Calculated values of the net spin moments per atom for 9 crystals that contain tungsten are summarized below. The calculations used HSE06 as implemented in the unnamed code. The calculations start from structures that had been relaxed with PBEsol. The mean atomic mass is given for reference and follows from the formula, not from the calculations.

```
crystal    structure  mean atomic mass (u)  net moment per atom (μB)
Ti2VWO8           Pm                    38                     0.167
Na2Cu2WO6       C2/m                    41                     0.000
Nb2VWO8         Cmm2                    46                     0.244
SrMnWO6         P312                    47                     0.333
TiVW2O8           Cm                    50                     0.117
RuWO5         P4/nmm                    52                     0.095
HfNbVWO8        Pmmm                    53                     0.268
Ta5Cr2WN8       C2/m                    82                     0.208
VW3N4           P3m1                    82                     0.127
```

Of all entries, SrMnWO6 shows the largest net spin moment per atom and Na2Cu2WO6 the smallest, at 0.333 μB and 0.000 μB respectively. The mean atomic mass does not follow the net spin moment per atom in any evident way here.